Calculations with PBEsol in VASP 6.6.1 gave the maximum zone-centre phonon frequency without LO shift, bulk modulus, band gap and minimum optical phonon frequency of the 12 crystals that contain gallium shown below.

```
crystal    structure  max. phonon at Γ, no LO shift (cm⁻¹)  bulk modulus (GPa)  band gap (eV)  min. optical phonon at Γ (cm⁻¹)
Al2GaInN4       P2/m                                 689.8              228.36          1.374                           131.86
Y3ScGa2N6       C2/m                                 599.9              182.41          0.835                            62.11
ScAl2GaN4      P-42m                                 699.1              180.40          2.957                           206.69
GaCuW2O8          P2                                 851.0              175.21          0.593                            99.10
AlGaCu2O4       R-3m                                 775.3              174.17          1.342                            62.24
GaBSbN        Pmn2_1                                 907.9              114.91          0.000                            86.59
YGaAu       P6_3/mmc                                 205.5               98.36          0.000                            31.12
MgGa3Pt         I4mm                                 240.9               86.26          0.000                            86.73
GaSb           I-4m2                                 147.9               62.34          0.000                            53.24
GaIn4As5         I-4                                 240.7               58.05          0.000                            60.93
Ga2In3Sb5         C2                                 202.5               46.12          0.000                            51.23
Al2GaBi3        Imm2                                 278.9               42.70          0.000                            37.94
```

A larger band gap generally goes with a higher bulk modulus. ScAl2GaN4 and Al2GaInN4 depart from this. ScAl2GaN4 has the larger band gap (2.957 eV against 1.374 eV), yet its bulk modulus is lower (180.40 GPa against 228.36 GPa). The 4 crystals that contain nitrogen have a mean bulk modulus of 176.52 GPa, against 92.90 GPa for the others.